Calculated density of states near the Fermi level, minimum optical phonon frequency and mean nearest-neighbour distance of crystals of space group P-6m2

The density of states near the Fermi level, minimum optical phonon frequency and mean nearest-neighbour distance given here for 7 crystals of space group P-6m2 are calculated values (WC, SIESTA 5.4.2).

```
crystal  DOS within 0.2 eV of the Fermi level (states/eV per atom)  min. optical phonon at Γ (cm⁻¹)  mean nearest-neighbour distance (Å)
Zn3Au                                                        0.213                               64                               2.6455
Al3Hg                                                        0.348                               60                               2.8334
SnPF                                                         0.357                              −91                               2.6018
CaLiSn                                                       0.415                               66                               2.9603
SnBiF                                                        0.510                              −77                               2.8601
CaLiGa                                                       0.830                               47                               2.9131
NiRu3                                                        0.978                              127                               2.5747
```

Of the crystals in the table, NiRu3 has the highest minimum optical phonon frequency (127 cm⁻¹) and SnPF the lowest minimum optical phonon frequency (−91 cm⁻¹). No clear relation between the minimum optical phonon frequency and the density of states near the Fermi level is apparent in this table.

Imaginary phonon frequencies are listed as negative values. A structure with such a mode is not stable in the form given.